**Films that contain tin: electron affinity and band gap**

The table covers 7 films that contain tin. Its columns give the electron affinity and band gap, computed with PBE+rVV10L in VASP. Before these calculations, each crystal structure had been relaxed with PBE.

```
crystal,crystal structure,film,electron affinity (eV),band gap (eV)
SnO2(100),Pbcn,7.2 Å,6.763,1.17
HfSnO4(001),P2/c,10.6 Å,3.842,2.12
SnGeSiC(11-20),P3m1,7.5 Å,4.440,0.15
TiSnS4(110),Imma,5.1 Å,5.194,0.87
SnPb4Te2Se3(11-20),R3m,8.9 Å,3.813,0.93
Ge2Sn3C(11-20),P3m1,4.1 Å,4.078,0.42
SnS(010),Pnma,6.0 Å,4.319,0.86
```

SnO2(100) has the largest electron affinity in the table, at 6.763 eV. SnPb4Te2Se3(11-20) has the smallest electron affinity, at 3.813 eV. Sorting by electron affinity does not sort by band gap. In this set they seem unrelated.